The following table gives product of resistivity and mean free path and Drude plasma energy for 13 elemental crystals. The values were obtained from LDA calculations performed with FLEUR. The crystal structures had been relaxed beforehand with PBE.

```
crystal      resistivity × mean free path (×10⁻¹⁶ Ω m²)  Drude plasma energy (eV)
Pb (fcc)                                          8.569                      8.85
Ir (fcc)                                          3.734                     10.43
Sn (I4/mmm)                                       6.510                     10.66
Sn (fcc)                                          6.741                     10.48
Rh (fcc)                                          3.290                      9.87
Ca (fcc)                                         11.564                      4.06
Hf (hcp)                                         13.718                      4.14
Al (fcc)                                          4.905                     12.63
W (bcc)                                           8.029                      7.66
Ag (hcp)                                          8.618                      8.89
Cd (hcp)                                         12.018                      7.75
In (I4/mmm)                                       7.580                      9.89
Ag (fcc)                                          8.669                      8.96
```

In terms of product of resistivity and mean free path, Hf (13.718 ×10⁻¹⁶ Ω m²) and Rh (3.290 ×10⁻¹⁶ Ω m²) mark the two ends of the range. The table shows Drude plasma energy and product of resistivity and mean free path moving in opposite directions: where the Drude plasma energy is higher, the product of resistivity and mean free path is mostly smaller. Sn (I4/mmm) and Rh run against this tendency. The Drude plasma energy of Sn (I4/mmm) is higher (10.66 eV against 9.87 eV), yet its product of resistivity and mean free path is larger (6.510 ×10⁻¹⁶ Ω m² against 3.290 ×10⁻¹⁶ Ω m²). Ag (fcc) and W also do not follow the trend. The Drude plasma energy is higher for Ag (fcc) (8.96 eV) than for W (7.66 eV), while the product of resistivity and mean free path of Ag (fcc) (8.669 ×10⁻¹⁶ Ω m²) is larger than that of W (8.029 ×10⁻¹⁶ Ω m²). With Drude plasma energy values of 9.87 eV and 9.89 eV, Rh and In are close in this respect. Their product of resistivity and mean free path, however, is 3.290 ×10⁻¹⁶ Ω m² and 7.580 ×10⁻¹⁶ Ω m² respectively.